## Table of lattice parameter a, maximum zone-centre phonon frequency without LO shift and minimum optical phonon frequency for crystals of space group F-43m that contain oxygen

This table gives lattice parameter a, maximum zone-centre phonon frequency without LO shift and minimum optical phonon frequency for 12 crystals of space group F-43m that contain oxygen. They were computed in MACE at the MACE-MPA-0 level. Mean atomic masses come from the formulas, not from the calculations.

| crystal | a (Å) | max. phonon at Γ, no LO shift (cm⁻¹) | mean atomic mass (u) | min. optical phonon at Γ (cm⁻¹) |
|---|---|---|---|---|
| BaEuHfTiO6 | 8.1589 | 772 | 61.2 | -116 |
| BaSrTiPbO6 | 8.2918 | 719 | 57.6 | -127 |
| BaMgZrTiO6 | 8.1255 | 807 | 39.7 | -247 |
| RbCaHfNbO6 | 8.2029 | 841 | 49.3 | -171 |
| In5CuO8 | 9.1901 | 545 | 54.7 | 58 |
| SrDyCdSbO6 | 8.3378 | 780 | 58.0 | -244 |
| LiGaIr4O8 | 8.5854 | 456 | 69.5 | 84 |
| BaTeO4 | 8.0544 | 790 | 54.8 | -193 |
| Li5PO | 7.5207 | 846 | 11.7 | -216 |
| KLaHfRuO6 | 8.0828 | 777 | 55.4 | -176 |
| TiNi4PbO8 | 8.5942 | 671 | 44.1 | 108 |
| Mg4SiGeO8 | 8.2821 | 745 | 23.3 | 191 |

Of all entries, In5CuO8 has the largest lattice parameter a (9.1901 Å) and Li5PO the smallest (7.5207 Å). Across the table, the maximum zone-centre phonon frequency without LO shift tends to be lower in crystals whose lattice parameter a is larger. Compare RbCaHfNbO6 and KLaHfRuO6: the lattice parameter a is 8.2029 Å for RbCaHfNbO6 and 8.0828 Å for KLaHfRuO6, while the maximum zone-centre phonon frequency without LO shift is 841 cm⁻¹ and 777 cm⁻¹. So the crystal with the larger lattice parameter a here has the higher maximum zone-centre phonon frequency without LO shift. The phonon frequencies below follow the usual convention: a negative value marks an imaginary frequency, which means the structure is unstable in this form.